The table lists outward shift of the neighbours, maximum shift of a host atom and defect formation energy for 9 point defects in crystals that contain gallium, calculated at the PET-OMat-S level with UPET.

| crystal | crystal structure | defect | mean outward shift of neighbours (Å) | max. shift of a host atom (Å) | defect formation energy (eV) |
|---|---|---|---|---|---|
| GaInO3 | R32 | Ga vacancy, cell of 39 atoms | 0.22 | 0.24 | 8.7 |
| AlGa3O6 | R3 | Ga vacancy (site 1 of 3), cell of 39 atoms | 0.18 | 0.33 | 8.4 |
| GaAlP2 | Pmn2_1 | Al vacancy, cell of 31 atoms | -0.08 | 0.09 | 5.0 |
| Al2GaInP4 | R3m | Ga vacancy, cell of 31 atoms | -0.05 | 0.20 | 4.2 |
| LaMgGa | P-62m | La-on-Ga antisite (next to 6 La and 3 Mg), cell of 27 atoms | 0.11 | 0.19 | 2.7 |
| Sc2GaInN4 | Cmmm | N vacancy (next to 1 Ga, 1 In and 4 Sc), cell of 31 atoms | 0.05 | 0.33 | 2.3 |
| Ga2SbAs | P-4m2 | Sb vacancy, cell of 31 atoms | -0.45 | 0.68 | 2.2 |
| AlGa4As4P | Cm | Al-on-Ga antisite (site 2 of 4), cell of 30 atoms | -0.01 | 0.01 | -0.3 |
| Al2GaIn2P5 | Imm2 | Al-on-In antisite, cell of 30 atoms | -0.15 | 0.16 | -0.8 |

The Ga vacancy in GaInO3 has the highest defect formation energy (8.7 eV), the Al-on-In antisite in Al2GaIn2P5 the lowest (-0.8 eV). Outward shift of the neighbours and defect formation energy tend to increase together across the table. An exception is the N vacancy in Sc2GaInN4: its outward shift of the neighbours is larger than that of the Al vacancy in GaAlP2 (0.05 Å against -0.08 Å), yet its defect formation energy is lower (2.3 eV against 5.0 eV).

Energies are given for neutral defects, referenced to the pure elements for exchanged atoms.